Using VASP 6.6.1 with LAK, we computed the band gap and effective electron mass of 8 crystals that contain lead. The results are listed in the table. All crystals had first been relaxed with r2SCAN, and these structures were then used for the calculations.

| crystal | structure | band gap (eV) | electron mass (mₑ) |
|---|---|---|---|
| SrHf2Si6PbO18 | P312 | 4.56 | 1.42 |
| ZrAl2PbO6 | I-42m | 2.34 | 0.99 |
| Ti2Pb3O7 | I4/mmm | 2.07 | 0.75 |
| Ba2TiPbO6 | Amm2 | 1.02 | 0.45 |
| Hf2Pb3O7 | I4/mmm | 2.69 | 0.44 |
| Ba2ZrPbO6 | Fm-3m | 2.78 | 0.37 |
| HfPbO3 | Amm2 | 3.34 | 0.35 |
| Sr2HfPbO6 | Pmm2 | 1.42 | 0.26 |

- At the top end, the band gap of SrHf2Si6PbO18 was 4.56 eV. At the bottom end was Ba2TiPbO6, with a band gap of 1.02 eV.
- Within this set of crystals, effective electron mass and band gap showed no clear connection.
- The 4 crystals that contain hafnium had a mean band gap of 3.00 eV, while the mean for the remaining crystals was 2.05 eV.